Calculations with PET-OMAD-S in UPET 0.3.1 yield the minimum optical phonon frequency, formation energy, maximum zone-centre phonon frequency without LO shift and volume per atom of 8 crystals that contain bromine, which the table collects.

| crystal | structure | min. optical phonon at Γ (cm⁻¹) | formation energy (eV/atom) | max. phonon at Γ, no LO shift (cm⁻¹) | volume per atom (Å³) |
|---|---|---|---|---|---|
| GaAuBrN | R3m | -61.16 | 0.171 | 661.6 | 17.21 |
| Li4Sb3Br3 | Cm | -84.03 | -0.846 | 416.8 | 27.55 |
| Hf2Si2PBr | P4mm | 98.50 | -0.833 | 344.6 | 17.19 |
| Ag3SBr | R32 | -44.89 | -0.144 | 295.9 | 21.82 |
| Na3LiBr4 | P-43m | 31.01 | -1.581 | 282.5 | 31.96 |
| Ag2PdBr4 | P4/mmm | -76.18 | -0.300 | 271.5 | 24.69 |
| Tl2Ge2Br3Cl3 | P-4m2 | -103.46 | -0.809 | 210.2 | 29.10 |
| K4Sb3Br3 | Cm | -30.72 | -0.956 | 200.6 | 35.76 |

No crystal here exceeds K4Sb3Br3 in volume per atom, and none falls below Hf2Si2PBr. Crystals with a larger volume per atom tend to have a lower maximum zone-centre phonon frequency without LO shift, though not without exception. Compare Li4Sb3Br3 and Ag3SBr: the first has the larger volume per atom, 27.55 Å³ against 21.82 Å³, but its maximum zone-centre phonon frequency without LO shift is higher, 416.8 cm⁻¹ against 295.9 cm⁻¹. Although the volume per atom of GaAuBrN (17.21 Å³) is close to that of Hf2Si2PBr (17.19 Å³), their maximum zone-centre phonon frequencies without LO shift differ clearly, at 661.6 cm⁻¹ and 344.6 cm⁻¹. Negative entries in the table denote imaginary frequencies. Their presence shows that the structure is not stable in this form.